For 6 crystals of space group C2/c that contain fluorine, lattice parameter a and density were calculated with PET-MAD-S 1.6+D3(BJ) in UPET and are given in the table. The mean atomic mass needed no calculation beyond the formula.

| crystal | mean atomic mass (u) | a (Å) | density (g/cm³) |
|---|---|---|---|
| SnF4 | 38.94 | 6.6017 | 5.90 |
| Rb2KF3 | 44.50 | 6.7446 | 3.56 |
| BiSbN2F2 | 66.12 | 7.1685 | 7.55 |
| BiAsN2F2 | 58.32 | 7.3342 | 6.38 |
| SiF4 | 20.82 | 8.6405 | 2.44 |
| GeF4 | 29.72 | 8.8863 | 3.59 |

In density, the table spanned 2.44 g/cm³ (SiF4) to 7.55 g/cm³ (BiSbN2F2). In most pairs of crystals, the one with the higher density also had the higher mean atomic mass. SnF4 and Rb2KF3 did not fit the tendency. SnF4 had the higher density, 5.90 g/cm³ against 3.56 g/cm³, and still the lower mean atomic mass, 38.94 u against 44.50 u. Density is the mean atomic mass divided by the volume per atom. For Rb2KF3 the volume per atom was 20.7 Å³, against 11.0 Å³ for SnF4, which made Rb2KF3 less dense despite its heavier atoms.